Table of lattice parameter b and mean nearest-neighbour distance for crystals of space group Immm

Listed below are 9 crystals of space group Immm with their lattice parameter b and mean nearest-neighbour distance, all calculated in UPET with PET-OMAD-S+D3(BJ).

| crystal | b (Å) | mean nearest-neighbour distance (Å) |
|---|---|---|
| YSc4N5 | 4.53 | 2.2171 |
| YIn2N3 | 4.75 | 2.3077 |
| LiC | 4.76 | 1.7017 |
| Mg6SnTe3S4 | 5.60 | 2.6237 |
| Si3GeO8 | 5.96 | 1.7746 |
| Ti3GeO8 | 6.39 | 1.9087 |
| GeSn3O8 | 6.59 | 1.9590 |
| Hf2GeSnO8 | 6.62 | 1.9618 |
| Hf3GeO8 | 6.64 | 1.9652 |

The lattice parameter b ranges from 4.53 Å for YSc4N5 to 6.64 Å for Hf3GeO8. In this table, the lattice parameter b and the mean nearest-neighbour distance show no clear relation. A near match in lattice parameter b (4.75 Å for YIn2N3, 4.76 Å for LiC) comes with a clear gap in mean nearest-neighbour distance (2.3077 Å against 1.7017 Å).